For 6 crystals that contain cobalt, the mean nearest-neighbour distance, Fermi velocity and minimum optical phonon frequency were computed at the AM05 level with SIESTA. The results are collected in the table.

| crystal | mean nearest-neighbour distance (Å) | mean Fermi velocity (×10⁵ m/s) | min. optical phonon at Γ (cm⁻¹) |
|---|---|---|---|
| NbCo3 (Cu3Au type) | 2.5375 | 2.541 | 197.2 |
| AlGaCo2 (P4/mmm) | 2.4565 | 2.635 | 195.5 |
| TaAlCo2 (P4/mmm) | 2.5018 | 3.693 | 144.3 |
| CoBi (NiAs type) | 2.6406 | 3.786 | 111.2 |
| NbAlCo2 (P4/mmm) | 2.4996 | 3.810 | 170.6 |
| CoSi2 (fluorite) | 2.3022 | 7.489 | 352.4 |

Among the crystals listed, CoBi has the largest mean nearest-neighbour distance, at 2.6406 Å, and CoSi2 the smallest, at 2.3022 Å. Crystals with a higher minimum optical phonon frequency tend to have a smaller mean nearest-neighbour distance. Against this trend, the mean nearest-neighbour distance of NbCo3 (2.5375 Å) is larger than that of NbAlCo2 (2.4996 Å), even though the minimum optical phonon frequency of NbCo3 (197.2 cm⁻¹) is higher than that of NbAlCo2 (170.6 cm⁻¹).